# Exercise: volume per atom, density of states near the Fermi level and density for crystals that contain aluminium

The table lists the volume per atom, density of states near the Fermi level and density of 8 crystals that contain aluminium. All values were calculated with HSE06 in the unnamed code.

```
crystal     structure  volume per atom (Å³)  DOS within 0.2 eV of the Fermi level (states/eV per atom)  density (g/cm³)
AlAs             Cmcm                 18.08                                                       0.29              4.7
AlInAu6        P4/mmm                 17.67                                                       0.29             15.5
Al2Ge3           Fmmm                 17.74                                                       0.37              5.1
TiAl2            Cmcm                 15.98                                                       0.44              3.5
Al2Co    antifluorite                 14.56                                                       0.49              4.3
AlInPt6        P4/mmm                 15.34                                                       0.57             17.8
AlInIr6        P4/mmm                 14.60                                                       0.72             18.4
AlCuRu2       Heusler                 12.88                                                       0.93              9.4
```

There is a trend. A higher density of states near the Fermi level tends to go with a smaller volume per atom. Not every pair follows the trend. Take Al2Ge3 and AlInAu6, with a density of states near the Fermi level of 0.37 states/eV per atom and 0.29 states/eV per atom. The volume per atom values are 17.74 Å³ and 17.67 Å³. So the volume per atom of Al2Ge3 is larger, against the trend. Of all the crystals, AlAs has the largest volume per atom. It is 18.08 Å³. At the other end stands AlCuRu2, with 12.88 Å³.